# Table of maximum shift of a host atom and outward shift of the neighbours for point defects in crystals that contain hafnium

The table below covers 12 point defects in crystals that contain hafnium. Its columns give the maximum shift of a host atom and outward shift of the neighbours. None of these values was measured. They come from PBEsol calculations in VASP.

```
crystal      crystal structure                                                      defect  max. shift of a host atom (Å)  mean outward shift of neighbours (Å)
HfTiSi3Ge                   Cm  Si vacancy (next to 1 Ge, 1 Si and 4 Ti), cell of 23 atoms                          0.321                                -0.054
Hf3Ru3BiAs2                 P3                                Hf vacancy, cell of 26 atoms                          0.552                                -0.036
HfTa2C3                 I4/mmm                         Ta-on-Hf antisite, cell of 30 atoms                          0.029                                -0.028
HfTi2                    P-3m1                         Ti-on-Hf antisite, cell of 24 atoms                          0.042                                -0.020
Zr2Hf2CN3                 R-3m                           N-on-C antisite, cell of 32 atoms                          0.023                                 0.004
HfTi3CN                   Amm2                           C-on-N antisite, cell of 24 atoms                          0.033                                 0.023
Ba3Hf2TiO9               P-3m1                  Ba vacancy (site 2 of 2), cell of 29 atoms                          0.125                                 0.034
HfSiC2                  P6_3mc                                Hf vacancy, cell of 31 atoms                          0.148                                 0.048
Zr2HfN3                   Cmcm         N vacancy (next to 2 Hf and 4 Zr), cell of 23 atoms                          0.073                                 0.051
Hf3C2N                    Immm                                 N vacancy, cell of 29 atoms                          0.097                                 0.069
ZrHf5N6                   C2/m                  Hf vacancy (site 2 of 3), cell of 35 atoms                          0.106                                 0.076
ZrHfGe2O8                  I-4           Zr-on-Ge antisite (site 2 of 2), cell of 24 atoms                          0.190                                 0.186
```

Knowing the maximum shift of a host atom of a crystal in this table does not tell you much about its outward shift of the neighbours. Among the crystals that contain zirconium, 4 in all, the mean outward shift of the neighbours is 0.079 Å. Among the others it is 0.005 Å.